Calculations with SevenNet-l3i5 in SevenNet give the volume per atom and density shown here. The set holds 11 crystals that contain vanadium. Mean atomic mass needs no calculation. The formula alone gives it.

<table>
<tr><th>crystal</th><th>structure</th><th>volume per atom (Å³)</th><th>density (g/cm³)</th><th>mean atomic mass (u)</th></tr>
<tr><td>VMn2Al</td><td>Heusler</td><td>12.280</td><td>6.3</td><td>47.0</td></tr>
<tr><td>Ti4V2MoN7</td><td>R3m</td><td>9.482</td><td>6.1</td><td>34.8</td></tr>
<tr><td>TiVO4</td><td>P-42_1m</td><td>10.499</td><td>4.3</td><td>27.1</td></tr>
<tr><td>VW</td><td>Cmmm</td><td>14.878</td><td>13.1</td><td>117.4</td></tr>
<tr><td>V3Mn3Sn2</td><td>Amm2</td><td>14.562</td><td>7.9</td><td>69.4</td></tr>
<tr><td>Sr3V2O7</td><td>I4/mmm</td><td>13.165</td><td>5.0</td><td>39.7</td></tr>
<tr><td>TaNbV2O10</td><td>P4</td><td>13.957</td><td>4.6</td><td>38.3</td></tr>
<tr><td>VFeO3</td><td>R3c</td><td>10.470</td><td>4.9</td><td>31.0</td></tr>
<tr><td>V4SeS7</td><td>R3m</td><td>18.575</td><td>3.8</td><td>42.3</td></tr>
<tr><td>ZrHfVRe3</td><td>P6_3mc</td><td>17.297</td><td>14.1</td><td>146.5</td></tr>
<tr><td>ZrVWC2</td><td>R3m</td><td>12.486</td><td>9.3</td><td>70.0</td></tr>
</table>

In most cases, the volume per atom is larger when the mean atomic mass is higher. This is a tendency, not a law. VMn2Al goes against this. Its mean atomic mass is higher than that of TaNbV2O10, 47.0 u against 38.3 u. Yet its volume per atom is smaller: 12.280 Å³ against 13.957 Å³. Another case goes against the trend. Compare ZrVWC2 with V4SeS7. For mean atomic mass, ZrVWC2 leads with 70.0 u, while V4SeS7 has 42.3 u. For volume per atom, the order does not follow: ZrVWC2 has 12.486 Å³, V4SeS7 has 18.575 Å³, so the value for ZrVWC2 is smaller.